For 7 sheets that contain sulfur, the electron affinity, ionisation energy and band gap were calculated with RPBE in GPAW 26.7.0. The results are given below. The calculations use geometries relaxed earlier with PBE+D3(BJ).

```
crystal                            form  electron affinity (eV)  ionisation energy (eV)  band gap (eV)
WTeS                           2 layers                    3.43                    4.42           0.99
WSeS                           4 layers                    4.23                    5.10           0.87
HfSeS                          2 layers                    4.92                    5.63           0.71
MoS2                       single layer                    4.09                    5.86           1.77
InS        turned 180°, S over a hollow                    4.59                    6.02           1.43
ZrS2                           4 layers                    5.40                    6.24           0.84
Zr2Hf3S10                      2 layers                    5.27                    6.28           1.01
```

ZrS2 shows the largest electron affinity in the table (5.40 eV). The smallest electron affinity belongs to WTeS (3.43 eV). Crystals with a larger electron affinity tend to have a higher ionisation energy as well, though not without exception. One exception is WSeS compared with MoS2. Its electron affinity of 4.23 eV exceeds the 4.09 eV of MoS2, while its ionisation energy of 5.10 eV is lower than the 5.86 eV of MoS2.